### Computed minimum direct gap and effective electron mass for crystals of space group Cm

Using VASP with r2SCAN+D4, I obtained the minimum direct gap and effective electron mass of 8 crystals of space group Cm, listed in the table below. The crystal structures had been relaxed with PBE+D3(BJ) before these calculations. The column with the mean atomic mass is determined by the formula of each crystal rather than by the calculations.

```
crystal       minimum direct gap (eV)  mean atomic mass (u)  electron mass (mₑ)
Bi3SbTe6                          0.3                151.43               0.104
In6TeSe4S                         0.8                 97.04               0.114
Ga2In4Se5S                        0.9                 85.47               0.128
Bi2Sb2Te3Se3                      0.4                128.12               0.152
Bi5SbTe5Se4                       0.3                141.37               0.190
Ga5InTe6                          1.0                102.42               0.217
AlInSe3                           1.7                 75.74               0.355
Bi2I5Br                           2.5                141.55               0.421
```

In general, the minimum direct gap is larger where the effective electron mass is larger, though not in every case. This does not hold for Bi5SbTe5Se4 and In6TeSe4S. Although the effective electron mass of Bi5SbTe5Se4 is larger (0.190 mₑ compared with 0.114 mₑ), its minimum direct gap of 0.3 eV is smaller than the 0.8 eV of In6TeSe4S. I obtain the largest effective electron mass for Bi2I5Br, with 0.421 mₑ, and the smallest for Bi3SbTe6, with 0.104 mₑ. Separating the 5 crystals that contain tellurium from the rest gives mean effective electron masses of 0.155 mₑ and 0.301 mₑ, respectively.

Calculations of this kind cannot tell whether every crystal listed here can be synthesised, and some are known only as computed structures.